Using VASP with r2SCAN+rVV10, we obtained the formation energy and band gap of 10 crystals of space group I4mm, listed in the table below. The mean atomic mass column is computed from the chemical formula alone.

```
crystal    formation energy (eV/atom)  mean atomic mass (u)  band gap (eV)
SrLaAlO4                       -3.571                 45.36            3.5
LaAlPbO4                       -2.957                 62.44            2.8
HfWO5                          -2.779                 63.19            1.9
ZrWO5                          -2.728                 50.72            1.8
TiWO5                          -2.569                 44.53            1.1
GeSnO2                         -1.302                 55.83            0.6
ZnCdPb2O4                      -1.132                 82.02            0.5
CdGePb2O4                      -1.106                 82.93            0.7
CdCuPb2O4                      -0.976                 81.79            0.0
ZrTiAl6                        -0.483                 37.62            0.0
```

Crystals with a larger band gap mostly have a lower formation energy. An exception appears between CdGePb2O4 (band gap 0.7 eV, formation energy -1.106 eV/atom) and GeSnO2 (band gap 0.6 eV, formation energy -1.302 eV/atom). The band gap is larger for CdGePb2O4, but its formation energy is higher. Each step in TiWO5 1.1 eV, ZrWO5 1.8 eV, HfWO5 1.9 eV takes one element one period further down its group, and each step raises the band gap. The 3 crystals that contain cadmium have a mean band gap of 0.4 eV, the others one of 1.7 eV. Some of these crystals exist only on paper, and calculations like these cannot show which of them can be made.